### Table of crystals of space group I4/mcm with formation energy and band gap

We calculate formation energy and band gap for 8 crystals of space group I4/mcm with PBEsol, running GPAW 26.7.0, and list the results below. Unlike the other columns, the mean atomic mass is read off the formula rather than computed.

| crystal | formation energy (eV/atom) | band gap (eV) | mean atomic mass (u) |
|---|---|---|---|
| W5Ge3 | 0.12 | 0.0 | 142.1 |
| RhPb2 | -0.11 | 0.0 | 172.4 |
| Zr2Cu | -0.13 | 0.0 | 82.0 |
| Ta2Co | -0.27 | 0.0 | 140.3 |
| NaInTe2 | -0.56 | 0.5 | 98.3 |
| SrTiO3 | -3.24 | 2.0 | 36.7 |
| SrZrO3 | -3.38 | 3.7 | 45.4 |
| SrHfO3 | -3.41 | 4.1 | 62.8 |

The table shows the formation energy mostly running against the band gap: larger band gap, lower formation energy. Averaged over the 3 crystals that contain oxygen, the band gap is 3.3 eV, against 0.1 eV for the rest.

The band gaps here come from PBEsol, which usually gives smaller gaps than measurement.